Computed bulk modulus, longitudinal speed of sound, Debye temperature and density of crystals that contain antimony

We calculated the bulk modulus, longitudinal speed of sound, Debye temperature and density of 13 crystals that contain antimony with PBE. The runs were done in the unnamed code. The table below collects the results.

```
crystal         structure  bulk modulus (GPa)  longitudinal speed of sound (km/s)  elastic Debye temperature (K)  density (g/cm³)
Ga4BiSb3             I4mm                26.6                                2.41                            132              6.7
Li4GaBSb2            R-3m                35.9                                3.96                            296              4.2
AlGa3Sb4               Cm                45.2                                4.08                            253              5.0
GaAlSb2               R3m                47.0                                4.27                            264              4.7
Al2Ga2Sb3As            Pm                50.5                                4.44                            280              4.6
AlInSbP               R3m                52.9                                4.60                            282              4.3
Al2Ga2SbAs3            Pm                59.3                                4.93                            324              4.5
Ga4SbAsP2             R3m                60.9                                4.84                            323              4.7
Ga4SbAsP2            Amm2                61.6                                4.94                            334              4.7
Al3GaSbAs2P            Cm                63.3                                5.43                            358              3.9
ScPb2SbO6          P4/mmm               140.8                                5.47                            426              8.2
Nb6BiSb              Pm-3               165.0                                5.20                            343              9.7
TaFeSb       half-Heusler               175.1                                5.10                            358             11.3
```

Among these crystals, the Debye temperature is highest for ScPb2SbO6 (426 K). It is lowest for Ga4BiSb3 (132 K). In most cases, the crystals with a higher longitudinal speed of sound also have a higher Debye temperature. The trend does not hold for GaAlSb2 and Li4GaBSb2. GaAlSb2 has a longitudinal speed of sound of 4.27 km/s, which is higher than the 3.96 km/s of Li4GaBSb2. Its Debye temperature of 264 K is still lower than the 296 K of Li4GaBSb2. Averaged over the 9 crystals that contain gallium, the Debye temperature is 285 K. The other crystals give a mean of 352 K.